This covers 12 point defects in crystals that contain gallium. For each one the table gives change in volume per atom and distance to the site's neighbours, calculated with CHGNet 0.3.0 in the chgnet package.

| crystal | crystal structure | defect | change in volume (%) | mean distance to neighbours (Å) |
|---|---|---|---|---|
| GaIn3SbAs3 | Pmm2 | 8.33% Te, +1% biaxial strain in the (001) plane | 1.58 | 2.8862 |
| Ga3As2P | P3m1 | 12.5% Bi, +0.5% biaxial strain in the (0001) plane | 2.49 | 2.7076 |
| AlGa4As5 | Imm2 | Sn-doped, cell of 30 atoms | 2.25 | 2.6530 |
| LiGa4Ru | P4/mmm | Zn-doped, cell of 24 atoms | 1.07 | 2.6482 |
| GaAlP2 | P3m1 | 16.7% Se | 2.18 | 2.5942 |
| GaP | zinc blende | 3.7% Se | 0.55 | 2.5363 |
| AlGa2In2P5 | R3m | 20% Si | 1.16 | 2.4910 |
| GaInP2 | R3m | 14.3% Zn | 0.09 | 2.4180 |
| ScAl2GaO6 | R3 | Sn-doped, cell of 40 atoms | 0.90 | 2.1560 |
| GaIn2N3 | P3m1 | Sn-doped, cell of 24 atoms | 0.00 | 2.0932 |
| GaAlN2 | P3m1 | 12.5% O, +0.5% biaxial strain in the (0001) plane | 0.66 | 2.0006 |
| Al3GaO6 | R3 | Si-doped, cell of 40 atoms | -0.37 | 1.8555 |

The largest change in volume per atom in the table belongs to Ga3As2P with 12.5% Bi (2.49 %). The smallest belongs to Si-doped Al3GaO6 (-0.37 %). There is a rough trend. A larger change in volume per atom mostly comes with a larger distance to the site's neighbours.

GaIn3SbAs3 with 8.33% Te and Sn-doped AlGa4As5 are a counterexample. With 2.25 % against 1.58 %, Sn-doped AlGa4As5 has the larger change in volume per atom. But its distance to the site's neighbours is smaller: 2.6530 Å, against 2.8862 Å for GaIn3SbAs3 with 8.33% Te. Likewise for Sn-doped ScAl2GaO6 and GaP with 3.7% Se. For Sn-doped ScAl2GaO6 the change in volume per atom is 0.90 %, for GaP with 3.7% Se it is 0.55 %. So Sn-doped ScAl2GaO6 has the larger change in volume per atom. But the distance to the site's neighbours of Sn-doped ScAl2GaO6 (2.1560 Å) is smaller than that of GaP with 3.7% Se (2.5363 Å).